**Table of mean nearest-neighbour distance, elastic constant C11 and elastic constant C33 for crystals of the NiAs type**

Below are the mean nearest-neighbour distance, elastic constant C11 and elastic constant C33 of 8 crystals of the NiAs type, all calculated with r2SCAN in VASP.

```
crystal  mean nearest-neighbour distance (Å)  C11 (GPa)  C33 (GPa)
VN                                     2.049      521.8        828
TaN                                    2.235      546.0        833
NiSe                                   2.485      172.0        172
TiAs                                   2.604      187.6        216
AuSi                                   2.629      149.6        231
HfSe                                   2.721      211.9        259
ZrSe                                   2.755      172.3        249
AuPb                                   2.912       80.2        117
```

Broadly speaking, a crystal with a larger mean nearest-neighbour distance has a lower elastic constant C11, but the pattern is not strict. Compare HfSe with NiSe. The mean nearest-neighbour distance of HfSe is larger (2.721 Å against 2.485 Å), and still its elastic constant C11 of 211.9 GPa is higher than that of NiSe, which is 172.0 GPa. Looking at mean nearest-neighbour distance, AuPb comes out highest at 2.912 Å and VN lowest at 2.049 Å.